### Calculated density and volume per atom for a set of crystals of space group P3_121

The following table summarizes calculated density and volume per atom for 19 crystals of space group P3_121. The calculations employed PBE as implemented in VASP. Unlike the other columns, the mean atomic mass is determined by the formula alone and not by the calculations.

```
crystal	density (g/cm³)	mean atomic mass (u)	volume per atom (Å³)
Sr	2.66	88	54.62
RbH2	1.18	29	41.17
Bi	9.88	209	35.13
Te	6.05	128	35.02
In2P	4.30	87	33.53
CsC2	2.60	52	33.37
Si2Br	2.43	45	31.04
Sb	6.74	122	30.01
Sn	6.70	119	29.41
Cd	6.97	112	26.76
Hf	13.30	178	22.28
Li	0.62	7	18.70
Ru	10.62	101	15.81
Re	20.41	186	15.15
BAs	5.14	43	13.86
Be2Ge	3.74	30	13.40
SiO2	2.50	20	13.33
LiF	2.13	13	10.12
CO2	3.30	15	7.38
```

Among the crystals considered, Re has the highest density (20.41 g/cm³), while Li has the lowest (0.62 g/cm³). The density generally follows the mean atomic mass, being higher in crystals whose mean atomic mass is higher. A counterexample is given by Sr and BAs. With a mean atomic mass of 88 u, Sr exceeds BAs (43 u) in this respect, but its density, 2.66 g/cm³, is lower than the 5.14 g/cm³ found for BAs. The atoms of Sr are heavier on average than those of BAs, yet Sr is less dense. The explanation lies in the space they occupy, since the volume per atom of 54.62 Å³ for Sr exceeds the 13.86 Å³ of BAs. As PBE commonly overestimates volumes by a small amount, the derived densities tend to fall slightly short of measurement.